**A table of density and band gap for crystals of space group P-3m1**

For 12 crystals of space group P-3m1, density and band gap were computed with CP2K at the PBE+D3(BJ) level and are collected below. With PBE+D3(BJ), calculated band gaps tend to fall below measured values.

\begin{tabular}{lrr}
\hline
crystal & density (g/cm³) & band gap (eV) \\
\hline
Ag2Pb3 & 10.490 & 0.000 \\
CdAu2GeO4 & 9.876 & 0.000 \\
BiTe & 8.202 & 0.000 \\
LaAl2Pb2 & 7.247 & 0.000 \\
Zn3TeSe2 & 6.612 & 0.000 \\
BaSr2Sn3O9 & 6.339 & 0.490 \\
RbAgBr2 & 4.712 & 2.073 \\
Cs5RbI6 & 3.729 & 3.905 \\
Cs5RbBr6 & 3.595 & 4.428 \\
Mg3As2 & 3.510 & 0.883 \\
Cs6Cu2SO & 3.492 & 1.560 \\
MgB2Cl8 & 1.986 & 3.292 \\
\hline
\end{tabular}

Where the band gap is larger, the density is usually lower. For Cs5RbI6 and Cs6Cu2SO, the trend is reversed: 3.905 eV against 1.560 eV in band gap, but 3.729 g/cm³ against 3.492 g/cm³ in density, so the density of Cs5RbI6 is higher. With 10.490 g/cm³, the density of Ag2Pb3 is the highest in the set. At the other end, MgB2Cl8 has 1.986 g/cm³.